### Table of minimum optical phonon frequency, maximum zone-centre phonon frequency without LO shift and mean nearest-neighbour distance for crystals of space group P4mm that contain oxygen

The table below gives the minimum optical phonon frequency, maximum zone-centre phonon frequency without LO shift and mean nearest-neighbour distance of 14 crystals of space group P4mm that contain oxygen, calculated with MACE-MPA-0+D3(BJ) in MACE. Mean atomic masses are taken from the formulae and do not come from the calculations.

```
crystal,min. optical phonon at Γ (cm⁻¹),mean atomic mass (u),"max. phonon at Γ, no LO shift (cm⁻¹)",mean nearest-neighbour distance (Å)
MgGeO3,-73,28.99,729,1.863
Ca2TiSnO6,-32,34.27,816,2.044
SrTiO3,-43,36.70,540,2.083
ZnSnO2,139,54.02,532,2.074
MgSn3O4,33,55.55,613,2.141
SrCaHf2O6,-66,58.07,812,2.139
CaZr3Pb2O9,-48,58.14,791,2.135
LiBiO2,207,61.98,492,2.063
CaSn3Pb2O9,-66,63.64,721,2.137
NaHf2BiO6,-40,68.49,788,2.109
HfTiPb2O6,20,73.68,738,2.060
In2IBrO2,-44,78.07,522,2.532
Sb2IBrO2,-43,80.39,433,2.581
CdPb3O4,25,99.75,493,2.310
```

On the whole, a higher mean atomic mass goes with a larger mean nearest-neighbour distance. One departure from the tendency involves HfTiPb2O6 and MgSn3O4. Although HfTiPb2O6 has the higher mean atomic mass of the two, at 73.68 u against 55.55 u, its mean nearest-neighbour distance of 2.060 Å is smaller than the 2.141 Å of MgSn3O4. Of the crystals listed, Sb2IBrO2 has the largest mean nearest-neighbour distance (2.581 Å) and MgGeO3 the smallest mean nearest-neighbour distance (1.863 Å). Frequencies listed as negative in the table are imaginary. Where they occur, the structure is not stable in the form given.